The table lists the band gap, density and mean nearest-neighbour distance of 9 crystals of space group R3, calculated with WC in SIESTA 5.4.2. Unlike the other columns, the mean atomic mass is not calculated but taken from the formula.

```
crystal,mean atomic mass (u),band gap (eV),density (g/cm³),mean nearest-neighbour distance (Å)
ZnCd5Te6,116,0.797,5.78,2.747
Y3Au3Se4S2,103,0.000,6.74,2.634
ZnCd5Se6,92,0.722,5.55,2.566
ZnCd5S6,68,1.347,4.74,2.448
La5ScO9,59,3.758,6.27,2.271
GaIn3O6,51,1.096,6.97,2.062
RbLiNb2O6,37,3.858,3.84,2.019
Li2ZnCdF6,31,4.026,4.58,1.988
TiZn2GeO6,35,2.601,5.79,1.903
```

At the top of the range of mean nearest-neighbour distance is ZnCd5Te6 with 2.747 Å. At the bottom is TiZn2GeO6 with 1.903 Å. On the whole, the mean atomic mass is higher where the mean nearest-neighbour distance is larger. Li2ZnCdF6 goes against this tendency. Its mean nearest-neighbour distance is larger than that of TiZn2GeO6 (1.988 Å against 1.903 Å), yet its mean atomic mass, 31 u, is lower than the 35 u of TiZn2GeO6.